Bismuth-doped crystals that contain tellurium: calculated substitution energy and maximum gap near the Fermi level

The table below summarises the substitution energy and maximum gap near the Fermi level of 7 bismuth-doped crystals that contain tellurium. All values were obtained from r2SCAN calculations performed in the unnamed code.

```
crystal      crystal structure                      defect  substitution energy (eV)  max. gap near the Fermi level (eV)
BeTe                  wurtzite  Bi-doped, cell of 36 atoms                     2.540                                2.25
CdHg4Te5                 I-4m2  Bi-doped, cell of 30 atoms                     1.220                                0.41
Sb4Te4SeS                   P1  Bi-doped, cell of 30 atoms                     0.421                                0.41
TaCu3Te4                 P-43m  Bi-doped, cell of 32 atoms                     1.923                                1.06
MgPbTeSe                   R3m  Bi-doped, cell of 28 atoms                     1.591                                0.77
MgCd2Hg2Te5              I-4m2  Bi-doped, cell of 30 atoms                     1.418                                0.35
ZnTe                  wurtzite  Bi-doped, cell of 36 atoms                     2.787                                1.33
```

Across the table, the maximum gap near the Fermi level spans from 0.35 eV in Bi-doped MgCd2Hg2Te5 up to 2.25 eV in Bi-doped BeTe. A larger maximum gap near the Fermi level is, for the most part, accompanied by a higher substitution energy. One exception is Bi-doped Sb4Te4SeS relative to Bi-doped MgCd2Hg2Te5. The maximum gap near the Fermi level is 0.41 eV for Bi-doped Sb4Te4SeS and 0.35 eV for Bi-doped MgCd2Hg2Te5, but the substitution energy of Bi-doped Sb4Te4SeS, 0.421 eV, is lower than the 1.418 eV of Bi-doped MgCd2Hg2Te5. All defects are treated as neutral, and their energies refer to atoms exchanged with the pure elements.